Listed below are 9 crystals that contain cobalt together with their degree of spin polarisation near the Fermi level and maximum atomic spin moment. The values come from PBEsol calculations performed in SIESTA. Structural relaxation was carried out beforehand with PBE, and the resulting structures were used without further change. The mean atomic mass column follows from the formula of each crystal and is included for reference.

| crystal | structure | degree of spin polarisation (%) | max. spin moment of an atom (μB) | mean atomic mass (u) |
|---|---|---|---|---|
| Co2RhW | P4/mmm | 11 | 0.353 | 101.2 |
| Co3Pd3Sn2 | R-3m | 65 | 1.761 | 91.7 |
| InCo2Sb | P2_1 | 49 | 0.798 | 88.6 |
| CoNiPdRu | Pmmm | 17 | 1.815 | 81.3 |
| CoNiRu2 | Pmmm | 5 | 1.040 | 79.9 |
| FeCoNi5Pt | P4/mmm | 69 | 2.827 | 75.4 |
| MnCo2Ge | Heusler | 94 | 2.971 | 61.4 |
| MnCo3 | C2/m | 11 | 1.746 | 57.9 |
| Fe2CoNi | Cmmm | 60 | 2.597 | 57.3 |

Taken as a whole, the entries with a larger maximum atomic spin moment also show a higher degree of spin polarisation near the Fermi level in most cases. One departure concerns MnCo3 and InCo2Sb. The maximum atomic spin moment is 1.746 μB for MnCo3 and 0.798 μB for InCo2Sb, while the degree of spin polarisation near the Fermi level is 11 % and 49 % respectively, so the degree of spin polarisation near the Fermi level of MnCo3 is lower despite the larger maximum atomic spin moment. Although their maximum atomic spin moments are almost equal, at 1.761 μB and 1.746 μB, Co3Pd3Sn2 and MnCo3 differ markedly in degree of spin polarisation near the Fermi level: 65 % against 11 %. The maximum atomic spin moments range from 0.353 μB for Co2RhW to 2.971 μB for MnCo2Ge.